### Computed band gap, mean nearest-neighbour distance and density for a set of crystals that contain lanthanum

We calculated the band gap, mean nearest-neighbour distance and density of 10 crystals that contain lanthanum with SCAN, using GPAW, and collect the results in the table below. The column for the mean atomic mass contains values derived from the chemical formulae, not from the calculations.

| crystal | band gap (eV) | mean nearest-neighbour distance (Å) | density (g/cm³) | mean atomic mass (u) |
|---|---|---|---|---|
| LaPb3 (Cu3Au type) | 0.00 | 3.478 | 10.62 | 190.1 |
| LaSnPb2 (P4/mmm) | 0.00 | 3.445 | 9.63 | 168.0 |
| LaSn3 (Cu3Au type) | 0.00 | 3.383 | 7.51 | 123.8 |
| LaCl3 (Fm-3m) | 3.03 | 3.077 | 4.54 | 61.3 |
| LaPd3 (Cu3Au type) | 0.00 | 2.968 | 10.29 | 114.5 |
| LaS (rock salt) | 0.00 | 2.943 | 5.57 | 85.5 |
| La2O3 (P-3m1) | 4.23 | 2.437 | 6.59 | 65.2 |
| LaScO3 (P3m1) | 3.97 | 2.188 | 5.55 | 46.4 |
| LaNbO4 (P-4m2) | 1.88 | 2.141 | 6.50 | 49.3 |
| LaAlO3 (cubic perovskite) | 4.00 | 2.052 | 6.52 | 42.8 |

Separating the 4 crystals that contain oxygen from the rest gives mean values of the band gap of 3.52 eV and 0.51 eV, respectively. The mean atomic mass and the band gap are inversely correlated: where the mean atomic mass is higher, the band gap is usually smaller. For La2O3 and LaScO3 the trend is reversed: La2O3 has the higher mean atomic mass of the two (65.2 u against 46.4 u), while its band gap is larger (4.23 eV against 3.97 eV).